This table covers 10 crystals of space group P-43m. The band gap and effective electron mass shown for each were calculated with GLLB-SC, with GPAW as the code. The crystal structures used here had been relaxed beforehand with PBEsol.

| crystal | band gap (eV) | electron mass (mₑ) |
|---|---|---|
| Be4TeSe3 | 3.3 | 0.331 |
| Al3GaSb4 | 0.9 | 0.123 |
| Be4Te3Se | 3.1 | 0.394 |
| Ga3InP4 | 2.1 | 0.174 |
| Al3InP4 | 3.0 | 0.365 |
| Zr3SnC4 | 1.2 | 0.304 |
| In3BP4 | 1.0 | 0.273 |
| Ga3BP4 | 1.8 | 0.275 |
| ZrSn3C4 | 2.9 | 0.424 |
| AlGa3P4 | 2.6 | 0.337 |

There is a tendency for a larger band gap to come with a larger effective electron mass, with some exceptions. For Be4TeSe3 against ZrSn3C4 it works the other way: the larger band gap belongs to Be4TeSe3 (3.3 eV against 2.9 eV), but the effective electron mass of Be4TeSe3 is smaller (0.331 mₑ against 0.424 mₑ). A further exception shows up for Ga3InP4 and Zr3SnC4. With 2.1 eV against 1.2 eV, Ga3InP4 has the larger band gap of the two, while its effective electron mass (0.174 mₑ) is smaller than that of Zr3SnC4 (0.304 mₑ). Looking at the band gap, Be4TeSe3 comes out on top with 3.3 eV, and Al3GaSb4 comes last with 0.9 eV.